### Mean nearest-neighbour distance and surface energy across films that contain yttrium

For 12 films that contain yttrium I calculated the mean nearest-neighbour distance and surface energy with PET-MAD-S 1.6, using UPET 0.3.1, and collected the results in the table below.

| crystal | crystal structure | film | mean nearest-neighbour distance (Å) | surface energy (J/m²) |
|---|---|---|---|---|
| YTlBr4(010) | Cmmm | 5.2 Å | 2.881 | 0.047 |
| YSi2(11-20) | P6/mmm | 8.1 Å | 2.562 | 0.712 |
| YScAs2(110) | P4/mmm | 11.2 Å | 2.771 | 0.733 |
| LaYSi(100) | I4/mmm | 4.4 Å | 2.913 | 0.881 |
| YVO4(110) | I4_1/amd | 5.0 Å | 1.795 | 0.889 |
| YGa3(0001) | P6_3/mmc | 4.5 Å | 2.695 | 0.973 |
| YMg2(10-10) | P6_3/mmc | 10.4 Å | 3.133 | 0.993 |
| YCu(110) | CsCl type | 4.8 Å | 2.748 | 1.016 |
| Y4InAgHg2(11-20) | R-3m | 5.2 Å | 3.067 | 1.032 |
| YPt(010) | Pnma | 9.0 Å | 2.842 | 1.431 |
| YSc4N5(110) | I4/m | 5.1 Å | 2.062 | 2.182 |
| YRu2Si2(100) | I4/mmm | 6.2 Å | 2.481 | 2.442 |

If you sort by surface energy, YRu2Si2(100) comes out on top with 2.442 J/m² and YTlBr4(010) at the bottom with 0.047 J/m². If you compare the surface energy column with the mean nearest-neighbour distance column, there is no clear pattern between them in this set.